The table brings together 8 crystals of space group P-6m2 and their mean nearest-neighbour distance, transverse speed of sound and effective hole mass, every figure the result of a calculation with PBEsol, run in GPAW.

```
crystal     mean nearest-neighbour distance (Å)  transverse speed of sound (km/s)  hole mass (mₑ)
LuY2ScO6                                  2.127                              3.40            1.06
LaLuO3                                    2.288                              2.54            1.76
Na2Be2SbAs                                2.589                              2.88            0.30
K2Be2SbAs                                 2.705                              2.89            0.31
SrLiAs                                    2.788                              2.68            0.51
Na3Li3Sb2                                 2.920                              2.17            0.32
BaLiBi                                    3.101                              1.82            0.08
Tl3IBr2                                   3.303                              0.92            0.29
```

For transverse speed of sound, LuY2ScO6 sits at the upper end of the table with 3.40 km/s and Tl3IBr2 at the lower end with 0.92 km/s. The transverse speed of sound and the mean nearest-neighbour distance pull in opposite directions for most of these crystals, a higher transverse speed of sound generally coming with a smaller mean nearest-neighbour distance. The trend is not without exceptions. The transverse speed of sound of K2Be2SbAs is higher than that of LaLuO3, 2.89 km/s compared with 2.54 km/s, but the mean nearest-neighbour distance of K2Be2SbAs is larger: 2.705 Å against 2.288 Å.